# Volume per atom, formation energy and reflectance at 589 nm of crystals that contain tellurium, calculated values

Here are the calculated volume per atom, formation energy and reflectance at 589 nm for 12 crystals that contain tellurium, obtained with r2SCAN in VASP 6.6.1.

```
crystal              volume per atom (Å³)  formation energy (eV/atom)  reflectance at 589 nm (%)
Ge3Te2Se (I4/mmm)                    25.2                       -0.02                         75
Ag4TeSe5 (I4/m)                      21.9                       -0.08                         53
Ag4TeSe3S2 (Cm)                      20.9                       -0.06                         45
Cd3Te2Se (I4/mmm)                    26.7                       -0.46                         35
CdTe (P3_121)                        31.5                       -0.47                         34
Cu2HgGeTe2S2 (Fmm2)                  24.2                       -0.22                         33
Cu2HgGeTe4 (I-42m)                   28.7                       -0.15                         33
Ag4TeS5 (I4/m)                       19.4                       -0.05                         32
AlCuTe2 (R3m)                        27.5                       -0.35                         29
Zn3Hg2TeS4 (R3m)                     23.6                       -0.56                         24
Al2TeS2 (I4_1md)                     25.7                       -1.04                         19
TeO2 (P4_12_12)                      14.9                       -1.13                         17
```

On the whole, the reflectance at 589 nm is higher where the formation energy is higher. An exception is Ag4TeS5: its formation energy is higher than that of Cd3Te2Se (-0.05 eV/atom against -0.46 eV/atom), yet its reflectance at 589 nm is lower (32 % against 35 %). Split the table by whether the crystals contain selenium: the 4 that do average 52 % in reflectance at 589 nm, the others 28 %.